**Change in volume per atom, distance to the site's neighbours, substitution energy and density of states near the Fermi level across point defects in crystals that contain nitrogen, computed values**

For 7 point defects in crystals that contain nitrogen we computed the change in volume per atom, distance to the site's neighbours, substitution energy and density of states near the Fermi level with HSE06 in the unnamed plane-wave code, and the results are collected in the table.

```
crystal  crystal structure                      defect  change in volume (%)  mean distance to neighbours (Å)  substitution energy (eV)  DOS within 0.4 eV of the Fermi level (states/eV per atom)
WN                 WC type  Rh-doped, cell of 36 atoms                 0.602                           2.3412                    -0.802                                                       0.34
Ti2GaN            P6_3/mmc  Sn-doped, cell of 32 atoms                 1.177                           2.9059                     0.519                                                       0.32
MoN                 P6_3mc  Cu-doped, cell of 32 atoms                 0.039                           2.2090                     2.621                                                       0.28
Hf2InN            P6_3/mmc   W-doped, cell of 32 atoms                -1.285                           2.2407                     2.920                                                       0.29
TiN              rock salt  Ni-doped, cell of 32 atoms                -0.024                           2.1180                     3.526                                                       0.30
NbN              NiAs type  Zn-doped, cell of 36 atoms                -0.168                           2.2376                     3.811                                                       0.19
HfN              rock salt  Sb-doped, cell of 54 atoms                 1.030                           2.3148                     7.692                                                       0.25
```

- If you compare two crystals from the table, the one with the higher substitution energy usually has the lower density of states near the Fermi level.
- An example that breaks the trend is Ni-doped TiN, which has a higher substitution energy than Cu-doped MoN (3.526 eV and 2.621 eV) but a density of states near the Fermi level that is higher (0.30 states/eV per atom and 0.28 states/eV per atom).
- Sorted from the highest density of states near the Fermi level to the lowest density of states near the Fermi level, the list starts with Rh-doped WN at 0.34 states/eV per atom and ends with Zn-doped NbN at 0.19 states/eV per atom.

The defects are neutral, and their energies refer to atoms exchanged with the pure elements.